Table of crystals of space group P-3m1 that contain selenium with density and elastic constant C11

The table holds 11 crystals of space group P-3m1 that contain selenium. It lists their density and elastic constant C11. VASP 6.6.1 was used to compute these with PBE+D3(BJ).

```
crystal   density (g/cm³)  C11 (GPa)
GaInTeSe            5.491       63.4
In2SeS              5.071       67.7
GaInSe2             5.279       73.9
BiSe                8.212       81.2
Ga2SeS              4.528      100.9
Hf2TeSe3            7.914      101.2
ZrTiSe4             5.636      108.5
Zr3HfSe8            6.163      115.4
NbTeSe              7.082      121.9
PtSeS               9.209      208.4
WSeS                8.768      226.2
```

The elastic constant C11 mostly grows with the density. A few crystals may break this pattern. An exception: GaInTeSe has a density of 5.491 g/cm³, above the 4.528 g/cm³ of Ga2SeS. Its elastic constant C11, 63.4 GPa, is lower than the 100.9 GPa of Ga2SeS. Another exception follows from BiSe and ZrTiSe4. For BiSe, the density is 8.212 g/cm³. For ZrTiSe4, it is 5.636 g/cm³. So BiSe has the higher density. The elastic constant C11 of BiSe, however, is lower: 81.2 GPa against 108.5 GPa.